Calculations with MACE-MPA-0+D3(BJ) in MACE have now been completed for 8 point defects in crystals that contain sulfur, and the table presents the resulting maximum shift of a host atom and outward shift of the neighbours.

```
crystal        crystal structure                                                      defect  max. shift of a host atom (Å)  mean outward shift of neighbours (Å)
PtSnSe2S2                   P2/m                          S-on-Se antisite, cell of 24 atoms                           0.04                                 -0.02
Ga8Se5S3                    P3m1            Se-on-S antisite (site 1 of 3), cell of 48 atoms                           0.06                                  0.05
Zn2CdHg3Se3S3               P31m                          S-on-Se antisite, cell of 36 atoms                           0.10                                 -0.09
Hf3TiSe4S4                  P3m1                  Se vacancy (site 1 of 4), cell of 47 atoms                           0.13                                  0.12
Ga2In2Te5S                    Cm  S-on-Te antisite (next to 1 Ga and 2 In), cell of 30 atoms                           0.19                                 -0.12
Zn3Cd2SeS4                   R3m  Zn-on-Cd antisite (next to 3 S and 1 Se), cell of 30 atoms                           0.29                                 -0.16
HfSnS4                     P-3m1                                Hf vacancy, cell of 23 atoms                           0.81                                 -0.12
Al3Ga5Se6S2                 P3m1                  Al vacancy (site 1 of 3), cell of 47 atoms                           1.30                                  0.10
```

No clear relation between outward shift of the neighbours and maximum shift of a host atom is apparent in this table. At the upper end of the range, the Se vacancy in Hf3TiSe4S4 reaches an outward shift of the neighbours of 0.12 Å. At the lower end stands the Zn-on-Cd antisite in Zn3Cd2SeS4, with -0.16 Å.